The table lists the elastic constant C11, density, elastic constant C12 and mean nearest-neighbour distance of 6 crystals of space group Im-3, which I calculated with SevenNet-l3i5 in SevenNet 0.13.0.

| crystal | C11 (GPa) | density (g/cm³) | C12 (GPa) | mean nearest-neighbour distance (Å) |
|---|---|---|---|---|
| Cu3Si4O12 | 395.6 | 5.070 | 138.04 | 1.81 |
| NiAs3 | 164.1 | 6.398 | 63.69 | 2.39 |
| BaCu3Ru4O12 | 320.7 | 7.088 | 147.86 | 2.00 |
| Ca3Hf4SnO12 | 287.1 | 7.138 | 107.11 | 2.17 |
| Cu12W | 228.0 | 9.598 | 109.63 | 2.48 |
| Co12W | 299.6 | 9.901 | 160.62 | 2.39 |

Crystals with a larger mean nearest-neighbour distance mostly have a lower elastic constant C11. Cu12W and NiAs3 go against this. Cu12W has the larger mean nearest-neighbour distance of the two (2.48 Å against 2.39 Å), but its elastic constant C11 of 228.0 GPa is higher than the 164.1 GPa of NiAs3. The largest mean nearest-neighbour distance I found is that of Cu12W (2.48 Å). The smallest mean nearest-neighbour distance is that of Cu3Si4O12 (1.81 Å).